The table below gives the volume per atom, density, minimum optical phonon frequency and maximum zone-centre phonon frequency without LO shift for 16 crystals that contain zinc. All numbers come from rVV10 calculations run in the unnamed code.

| crystal | structure | volume per atom (Å³) | density (g/cm³) | min. optical phonon at Γ (cm⁻¹) | max. phonon at Γ, no LO shift (cm⁻¹) |
|---|---|---|---|---|---|
| ZnSnO2 | P4mm | 17.386 | 5.2 | 143.51 | 500 |
| ZnMoO4 | C2/c | 12.316 | 5.1 | 63.82 | 848 |
| Zn2SiGeSe6 | R3 | 23.090 | 5.1 | 59.90 | 319 |
| MnZnBr2Cl2 | C2/m | 24.547 | 4.0 | 59.30 | 232 |
| MgZn2 | cubic Laves | 16.885 | 5.1 | 58.08 | 264 |
| ZnSnS2 | Pm | 25.959 | 4.0 | 47.09 | 298 |
| ZnSnTeSe | R3m | 29.647 | 5.5 | 30.70 | 198 |
| ZnH6C2 | P2_1/c | 9.581 | 1.8 | 23.21 | 3026 |
| ZnPbSe2 | P3m1 | 30.683 | 5.8 | 19.45 | 189 |
| ZnPbSe2 | P6_3mc | 28.300 | 6.3 | 18.88 | 218 |
| ZnPbTe2 | P6_3mc | 34.287 | 6.4 | 17.30 | 177 |
| ZnGeO2 | P4mm | 15.182 | 4.6 | -36.62 | 536 |
| ZnGeSe2 | P4mm | 24.961 | 4.9 | -40.72 | 199 |
| ZnPb2H6 | P2_1/c | 15.187 | 5.9 | -75.13 | 1705 |
| Zn2Al2Se5 | P-3m1 | 23.346 | 4.6 | -84.76 | 440 |
| ZnPb3O4 | P4/mmm | 17.550 | 8.9 | -233.91 | 507 |

The largest volume per atom in the table belongs to ZnPbTe2 (34.287 Å³). The smallest volume per atom belongs to ZnH6C2 (9.581 Å³). In most cases, a larger volume per atom goes with a lower maximum zone-centre phonon frequency without LO shift.

Comparing Zn2Al2Se5 and MgZn2 shows an exception. The volume per atom is larger for Zn2Al2Se5 (23.346 Å³) than for MgZn2 (16.885 Å³). The maximum zone-centre phonon frequency without LO shift, however, is higher for Zn2Al2Se5 (440 cm⁻¹) than for MgZn2 (264 cm⁻¹). Of the crystals in the table, 4 contain oxygen. Their mean volume per atom is 15.608 Å³. The mean volume per atom of all others is 23.873 Å³. A similar volume per atom does not mean a similar maximum zone-centre phonon frequency without LO shift. ZnGeO2 and ZnPb2H6 show this with a volume per atom of 15.182 Å³ and 15.187 Å³, but a maximum zone-centre phonon frequency without LO shift of 536 cm⁻¹ and 1705 cm⁻¹. We wrote imaginary phonon frequencies as negative numbers in the table. Any negative value therefore shows an instability. The structure is then not stable in this form.